Indium-doped crystals and their change in volume per atom and distance to the site's neighbours

Calculations with r2SCAN+D3(BJ), carried out in VASP, yielded the change in volume per atom and distance to the site's neighbours of the 11 indium-doped crystals shown in the table.

```
crystal,crystal structure,defect,change in volume (%),mean distance to neighbours (Å)
SnO,P4/nmm,"In-doped, cell of 32 atoms",-1.60,2.32
As2Te3,R-3m,"In-doped, cell of 35 atoms",-1.01,2.83
HfSnS4,P3m1,"In-doped, cell of 24 atoms",-0.83,2.61
CdPbTe2,R3m,"In-doped, cell of 28 atoms",-0.74,2.88
ZrSnTe4,P-3m1,"In-doped, cell of 24 atoms",-0.27,2.94
Zr2Sn2SeS7,P3m1,"In-doped, cell of 36 atoms",-0.21,2.62
Ge6SnC,P3m1,"In-doped, cell of 32 atoms",-0.14,2.36
TiSnSeS3,P3m1,"In-doped, cell of 36 atoms",1.52,2.69
SnF4,I4/mmm,"In-doped, cell of 25 atoms",2.12,2.08
Mo2TeSe3,P3m1,"In-doped, cell of 24 atoms",2.60,2.80
WMoTeS3,P3m1,"In-doped, cell of 24 atoms",3.41,2.57
```

The largest distance to the site's neighbours in the table is found for In-doped ZrSnTe4 (2.94 Å), the smallest for In-doped SnF4 (2.08 Å). The change in volume per atom and the distance to the site's neighbours vary largely independently of each other in the table. For the 5 crystals that contain tellurium, the mean distance to the site's neighbours amounts to 2.80 Å. For all others it is 2.45 Å.